Distance to the site's neighbours, change in volume per atom and density of states near the Fermi level for a set of point defects in crystals that contain germanium

The following table summarises the distance to the site's neighbours, change in volume per atom and density of states near the Fermi level of 12 point defects in crystals that contain germanium, each calculated with r2SCAN as implemented in VASP.

\begin{tabular}{lrrrrr}
\hline
crystal & crystal structure & defect & mean distance to neighbours (Å) & change in volume (\%) & DOS within 0.4 eV of the Fermi level (states/eV per atom) \\
\hline
Si4GeSn3 & P-43m & 12.5\% Ga & 2.57 & 0.7 & 0.177 \\
Ni4Pt3SiGe3 & P3m1 & 11.1\% Sb & 2.64 & 2.0 & 0.348 \\
Ta2W3Si8Ge2 & Fmm2 & 25\% Bi & 2.75 & 2.7 & 0.240 \\
Zr5Ge3 & P6\_3/mcm & 10\% Ta & 3.22 & -1.8 & 0.554 \\
Si2Ge3C & P3m1 & Ga-doped, cell of 24 atoms & 2.35 & 0.0 & 0.124 \\
Hf2Ge & I4/mcm & Nb-doped, cell of 24 atoms & 3.18 & -0.8 & 0.376 \\
Si2GeC & P-4m2 & 12.5\% B & 2.06 & 0.8 & 0.168 \\
W3MoSi7Ge & Pm & 14.3\% Al & 2.66 & 1.3 & 0.237 \\
GeSb2Te4 & R-3m & Al-doped, cell of 28 atoms & 2.86 & 0.6 & 0.401 \\
Si3Ge4C & P3m1 & Ga-doped, cell of 32 atoms & 2.33 & -0.1 & 0.103 \\
Ti2Pt2SiGe & Pmn2\_1 & Al-doped, cell of 24 atoms & 2.63 & 0.7 & 0.476 \\
Si5Ge4Sn & R3m & 25\% Sb & 2.62 & 5.5 & 0.335 \\
\hline
\end{tabular}

In most cases, a higher density of states near the Fermi level goes together with a larger distance to the site's neighbours. A comparison of Al-doped Ti2Pt2SiGe with Ta2W3Si8Ge2 with 25% Bi runs against this tendency: Al-doped Ti2Pt2SiGe has a higher density of states near the Fermi level (0.476 states/eV per atom against 0.240 states/eV per atom), and yet its distance to the site's neighbours, 2.63 Å, is smaller than the 2.75 Å of Ta2W3Si8Ge2 with 25% Bi.

Averaged over the 3 crystals that contain carbon, the density of states near the Fermi level is 0.132 states/eV per atom. For the others, the mean is 0.349 states/eV per atom. Of all entries, Zr5Ge3 with 10% Ta shows the highest density of states near the Fermi level, at 0.554 states/eV per atom, while Ga-doped Si3Ge4C shows the lowest density of states near the Fermi level, at 0.103 states/eV per atom.